Listed below are the volume per atom and shear modulus of 14 crystals that contain magnesium. All values are calculated, with MACE-MPA-0 as the method and MACE as the program.

```
crystal      structure  volume per atom (Å³)  shear modulus (GPa)
Mg3Zn2O5          C2/m                   9.9                 88.3
MgRuO3             R3c                  10.6                 69.4
MgHfFe2Re2          Pm                  15.5                 68.2
SrCaMg2O8          P-1                  12.0                 38.8
LaMg2Al3        P6/mmm                  21.6                 37.9
MgAl4CdS8        F-43m                  19.5                 33.0
MgZnO2            Cmmm                  12.8                 29.0
Mg5CdSe4S2          Cm                  26.3                 16.8
Mg2CdAu        Heusler                  19.2                 16.8
Mg4Se3S5            P1                  22.4                 16.5
Mg5Te4S            R3m                  32.0                 13.6
MgHgTe2           P3m1                  35.8                 13.2
Li3Mg2            C2/m                  20.8                 13.0
Mg3Si2GeSb6       P31m                  32.2                  6.3
```

- The values of volume per atom are bounded by those of MgHgTe2 and Mg3Zn2O5, at 35.8 Å³ and 9.9 Å³ respectively.
- The table shows a tendency for the volume per atom to decrease as the shear modulus increases, though not without exceptions.
- LaMg2Al3 and Mg2CdAu form an exception: the higher shear modulus belongs to LaMg2Al3 (37.9 GPa, compared with 16.8 GPa), whereas its volume per atom (21.6 Å³) is larger than that of Mg2CdAu (19.2 Å³).
- A similar departure is observed when Mg5CdSe4S2 is compared with Li3Mg2. The shear modulus is higher for Mg5CdSe4S2 (16.8 GPa) than for Li3Mg2 (13.0 GPa), whereas the volume per atom of Mg5CdSe4S2 (26.3 Å³) is larger than that of Li3Mg2 (20.8 Å³).
- For the 4 entries that contain oxygen, the mean volume per atom amounts to 11.3 Å³, as against 24.5 Å³ for the remainder.